Calculated density and net spin moment per atom of crystals that contain cobalt

The table lists density and net spin moment per atom for 11 crystals that contain cobalt. All values were calculated with PBEsol in VASP.

| crystal | structure | density (g/cm³) | net moment per atom (μB) |
|---|---|---|---|
| K2NaCoF6 | F-43m | 2.78 | 0.4 |
| Co5N8 | F-43m | 5.53 | 0.1 |
| Sr2CoAg | P4/mmm | 5.62 | 0.2 |
| MnFe3Co4P4 | Pm | 7.63 | 0.7 |
| Mn4FeCo3 | P4/mmm | 8.56 | 1.9 |
| Mn2FeCo5 | C2/m | 8.75 | 2.0 |
| FeCo | P2/c | 8.77 | 2.1 |
| Co6NiPd | Pmn2_1 | 9.81 | 1.4 |
| YCo2Pb2 | I4/mmm | 10.14 | 0.3 |
| ZrTiTa2Co8 | P3m1 | 10.92 | 0.3 |
| Co3Pd3PtW | P-4m2 | 13.85 | 0.4 |

No clear relation between the density and the net spin moment per atom is seen in this table. Of all entries, Co3Pd3PtW has the highest density (13.85 g/cm³) and K2NaCoF6 the lowest (2.78 g/cm³).